Take 10 crystals of three elements. Their volume per atom and minimum direct gap were worked out with PBEsol in Quantum ESPRESSO, and that is what the table shows. The mean atomic mass is just the formula worked out, not something the calculations produce.

```
crystal,structure,mean atomic mass (u),volume per atom (Å³),minimum direct gap (eV)
KZnP,P6_3/mmc,45.15,23.6,0.942
Zn5CdSe6,P3m1,76.09,23.2,0.845
Ga6AsP5,C222,54.01,20.5,1.392
Ag5Cl4F,I4/mmm,70.01,20.4,1.114
Ga2AsN,Cm,57.09,16.4,0.414
B5Sb2P3,R3m,39.05,14.0,1.367
LiPO3,R-3c,17.18,10.6,4.314
Ti2N2O,Cc,27.95,10.3,1.422
CaLiF3,cubic perovskite,20.80,10.1,6.660
Li2SnN2,P-3m1,32.12,10.0,2.251
```

If you sort by minimum direct gap, the volumes per atom tend to drop as you go, so a larger minimum direct gap mostly goes with a smaller volume per atom. Compare KZnP with Ga2AsN. The minimum direct gap is larger for KZnP (0.942 eV against 0.414 eV), but the volume per atom of KZnP is larger (23.6 Å³ against 16.4 Å³). The 3 crystals that contain lithium have a mean volume per atom of 10.2 Å³, while the others average 18.3 Å³.